Table of elastic constant C13, bulk modulus and volume per atom for crystals of space group P-3m1

For 7 crystals of space group P-3m1 the elastic constant C13, bulk modulus and volume per atom were computed with PBEsol, using VASP 6.6.1, and the results are listed below. The mean atomic mass column comes from the chemical formula alone, not from the calculations.

```
crystal   C13 (GPa)  bulk modulus (GPa)  mean atomic mass (u)  volume per atom (Å³)
Rb2PtSi2       2.14               23.06                    84                 39.71
Mg3Sb2        23.98               45.42                    63                 25.82
LiSbS2        20.13               47.09                    48                 20.04
MnFeTe2       48.36               77.53                    91                 18.69
KIrS2         39.36               77.86                    74                 19.98
HfMoC2       178.98              279.55                    75                 11.62
NbMoN2       206.00              355.47                    54                 10.18
```

NbMoN2 has the highest elastic constant C13, at 206.00 GPa, while Rb2PtSi2 has the lowest, at 2.14 GPa. The elastic constant C13 and the volume per atom broadly run in opposite directions here. A higher elastic constant C13 usually means a smaller volume per atom, though not in every case. An example that does not fit is Mg3Sb2 against LiSbS2: 23.98 GPa against 20.13 GPa in elastic constant C13, but 25.82 Å³ against 20.04 Å³ in volume per atom, so the volume per atom of Mg3Sb2 is larger.